Computed lattice parameter a, elastic constant C11 and static permittivity for crystals of space group P-43m that contain sulfur

For 6 crystals of space group P-43m that contain sulfur, we calculated the lattice parameter a, elastic constant C11 and static permittivity. The calculations used PBE and were carried out in VASP 6.6.1.

| crystal | a (Å) | C11 (GPa) | static relative permittivity |
|---|---|---|---|
| Sc3BePS4 | 5.62 | 108.2 | 14.83 |
| Y3BePS4 | 5.87 | 105.9 | 11.64 |
| NbCu3S4 | 5.54 | 91.3 | 6.56 |
| NbAg3S4 | 6.09 | 52.4 | 5.25 |
| K4SnS4 | 6.58 | 29.2 | 10.34 |
| Rb4SeS4 | 6.82 | 24.6 | 17.16 |

Rb4SeS4 has the largest lattice parameter a in the table. The smallest belongs to NbCu3S4. As a rule, the elastic constant C11 is lower where the lattice parameter a is larger. The tendency does not hold for Sc3BePS4 and NbCu3S4. Of the two, Sc3BePS4 has the larger lattice parameter a, at 5.62 Å compared with 5.54 Å. But its elastic constant C11 of 108.2 GPa is higher than the 91.3 GPa of NbCu3S4.